The table below lists the transverse speed of sound and elastic constant C33 of 9 crystals of two elements, all calculated with EAM in LAMMPS 22 Jul 2025.

| crystal | structure | transverse speed of sound (km/s) | C33 (GPa) |
|---|---|---|---|
| Al2Pb | CdI2 type | 1.305 | 76.78 |
| Pd5Mo | P-62m | 1.827 | 279.10 |
| FePd | P-3m1 | 2.166 | 215.76 |
| CoAg | P4/nmm | 2.173 | 150.99 |
| Co3Pd | R-3m | 2.492 | 297.81 |
| CoCu | I4_1/amd | 2.632 | 188.47 |
| CoNi2 | P-3m1 | 2.954 | 332.16 |
| Ni5Cu3 | R-3m | 2.970 | 307.75 |
| TiMo3 | R-3m | 3.412 | 356.60 |

As a rule, elastic constant C33 and transverse speed of sound rise together in this table. Not every pair fits. With an elastic constant C33 of 279.10 GPa, Pd5Mo is ahead of CoAg at 150.99 GPa, but its transverse speed of sound of 1.827 km/s is lower than the 2.173 km/s of CoAg. TiMo3 tops the list for elastic constant C33 with 356.60 GPa, while Al2Pb comes last with 76.78 GPa.